**Computed lattice parameter a and band gap, crystals of space group Fm-3m that contain bromine**

This table holds lattice parameter a and band gap of 8 crystals of space group Fm-3m that contain bromine, each computed with PBEsol using GPAW 26.7.0.

```
crystal,a (Å),band gap (eV)
K2SeBr6,10.351,1.48
Rb2SeBr6,10.473,1.56
Cs2SeBr6,10.684,1.72
Cs2AuAsBr6,10.800,0.00
Na3YBr6,11.051,3.10
K3MoBr6,11.167,1.28
K2ScTlBr6,11.381,2.67
K6Br3N,11.479,0.00
```

Replacing one element by the next one down its group raises the band gap at every step: K2SeBr6 1.48 eV, Rb2SeBr6 1.56 eV, Cs2SeBr6 1.72 eV. In this set, the band gap does not follow the lattice parameter a in any clear way. Band gaps from PBEsol are usually smaller than measured ones.